### Lattice parameter c, density and volume per atom in crystals of space group P-6c2

For 7 crystals of space group P-6c2, the lattice parameter c, density and volume per atom given below were obtained from MACE-MPA-0 calculations performed in MACE 0.3.16. The column for mean atomic mass is derived from the formula and does not depend on the calculations.

<table>
<tr><th>crystal</th><th>c (Å)</th><th>density (g/cm³)</th><th>volume per atom (Å³)</th><th>mean atomic mass (u)</th></tr>
<tr><td>BaSi3GeO9</td><td>9.6784</td><td>3.9</td><td>13.4</td><td>31.30</td></tr>
<tr><td>BaTiSi3O9</td><td>9.8847</td><td>3.5</td><td>13.9</td><td>29.53</td></tr>
<tr><td>SrHfSi3O9</td><td>10.1152</td><td>4.2</td><td>14.0</td><td>35.31</td></tr>
<tr><td>HfSi3PbO9</td><td>10.1325</td><td>5.1</td><td>14.2</td><td>43.85</td></tr>
<tr><td>BaHfSi3O9</td><td>10.1121</td><td>4.4</td><td>14.7</td><td>38.86</td></tr>
<tr><td>BaZrSi3O9</td><td>10.1668</td><td>3.6</td><td>14.9</td><td>32.63</td></tr>
<tr><td>BaGe3SnO9</td><td>10.3720</td><td>4.6</td><td>15.8</td><td>44.14</td></tr>
</table>

In most cases, the mean atomic mass is higher where the density is higher. Comparing BaSi3GeO9 with BaZrSi3O9 gives a counterexample. The density of BaSi3GeO9 (3.9 g/cm³) exceeds that of BaZrSi3O9 (3.6 g/cm³), while the mean atomic mass of BaSi3GeO9 (31.30 u) is lower than that of BaZrSi3O9 (32.63 u).

That BaZrSi3O9 is less dense than BaSi3GeO9 despite its heavier atoms is explained by the room its atoms occupy: the volume per atom is 14.9 Å³, compared with 13.4 Å³. The density increases monotonically along BaTiSi3O9 3.5 g/cm³, BaZrSi3O9 3.6 g/cm³, BaHfSi3O9 4.4 g/cm³, a series in which a single element is replaced by the next one down its group. With 5.1 g/cm³, HfSi3PbO9 shows the highest density of the crystals listed, whereas BaTiSi3O9 shows the lowest density, 3.5 g/cm³. For the 3 crystals that contain hafnium, the density averages 4.6 g/cm³. The other crystals average 3.9 g/cm³.